**Crystals of the CsCl type: lattice parameter a and maximum zone-centre phonon frequency without LO shift**

For a first look at crystals of the CsCl type, the table shows the lattice parameter a and maximum zone-centre phonon frequency without LO shift of 10 of them, as calculated with WC in SIESTA.

```
crystal	a (Å)	max. phonon at Γ, no LO shift (cm⁻¹)
NbPt	3.220	46.37
TiAg	3.238	189.11
MgZr	3.491	277.18
MnZn	2.939	222.56
FePt	3.024	167.37
ZnAu	3.139	181.64
VMn	2.845	255.03
ZrRu	3.242	188.86
AlRu	2.986	318.53
FeCo	2.815	248.68
```

If you compare the maximum zone-centre phonon frequency without LO shift with the lattice parameter a, no clear pattern shows up in this table. Of all the crystals in the table, AlRu has the highest maximum zone-centre phonon frequency without LO shift, 318.53 cm⁻¹, and NbPt has the lowest, 46.37 cm⁻¹.